# The energy above the bulk and ionisation energy of sheets that contain tellurium

The energy above the bulk and ionisation energy of 8 sheets that contain tellurium are listed below. They were computed with VASP, using LDA.

```
crystal,form,energy above the bulk (J/m²),ionisation energy (eV)
InTe,2 layers,0.17,5.189
PbBi2Te4,2 layers,0.31,5.151
GeBi2Te4,single layer,0.29,5.326
GaTe,single layer,0.16,5.519
Bi2Te3,single layer,0.28,5.553
Sb2Te3,3 layers,0.33,4.834
In2TeSe,2 layers,0.17,5.596
GeSb2Te4,single layer,0.34,5.010
```

Crystals with a higher ionisation energy mostly have a lower energy above the bulk. There are exceptions. Bi2Te3 and InTe go against this tendency. The ionisation energy of Bi2Te3 is higher, 5.553 eV against 5.189 eV. Yet its energy above the bulk is higher, 0.28 J/m² against 0.17 J/m². Of all crystals in the table, In2TeSe has the highest ionisation energy, at 5.596 eV. The lowest ionisation energy belongs to Sb2Te3, at 4.834 eV.